Using UPET 0.3.1, the surface energy and mean nearest-neighbour distance of the 10 films that contain selenium collected in this table were computed with PET-OMat-S.

| crystal | crystal structure | film | surface energy (J/m²) | mean nearest-neighbour distance (Å) |
|---|---|---|---|---|
| InAgSe2(11-20) | P3m1 | 4.3 Å | 0.135 | 2.5549 |
| Zn2SeS(10-10) | P6_3mc | 6.7 Å | 0.375 | 2.3120 |
| CuSe2(100) | Pnnm | 12.4 Å | 0.389 | 2.4065 |
| Pb4Se3S(110) | P4/mmm | 12.1 Å | 0.123 | 2.8503 |
| Pb2TeSe(11-20) | R-3m | 6.8 Å | 0.446 | 3.0072 |
| SnPbSe2(11-20) | R-3m | 6.4 Å | 0.474 | 2.9291 |
| Mg3Hg2SeS4(11-20) | R3m | 6.2 Å | 0.369 | 2.4633 |
| TaVSe4(010) | Cmmm | 8.9 Å | 0.128 | 2.4663 |
| MnZnSe2(11-20) | P3m1 | 8.1 Å | 0.296 | 2.4564 |
| Zn4SeS3(11-20) | P3m1 | 3.8 Å | 0.267 | 2.2857 |

Across the table, the surface energy ranges from 0.123 J/m² for Pb4Se3S(110) to 0.474 J/m² for SnPbSe2(11-20). No clear relation between the surface energy and the mean nearest-neighbour distance is apparent in this table.